**Films that contain oxygen: band gap and electron affinity**

The 9 films that contain oxygen in the table below were treated with optB88-vdW in SIESTA, and their calculated band gap and electron affinity are listed. The crystal structures used in these calculations had previously been relaxed with PBE.

```
crystal,crystal structure,film,band gap (eV),electron affinity (eV)
SiGeO4(110),C222_1,15.2 Å,4.0,4.4
HfO2(100),P4_2/nmc,10.8 Å,3.8,2.3
SiO2(0001),P3_121,7.4 Å,3.6,5.1
YNbO4(110),C2/c,9.6 Å,3.4,2.2
HfTiO4(001),C2/m,19.5 Å,3.0,5.4
TiO2(010),Pbca,13.9 Å,2.2,5.6
MgZnO2(010),Cm,5.0 Å,2.2,3.3
AlCuO2(11-20),P6_3/mmc,5.8 Å,1.7,3.6
Ta2O5(010),Cmmm,19.7 Å,0.9,4.8
```

Of the crystals considered, TiO2(010) has the largest electron affinity, at 5.6 eV, whereas YNbO4(110), at 2.2 eV, has the smallest. We find no evident correlation between the electron affinity and the band gap across these crystals.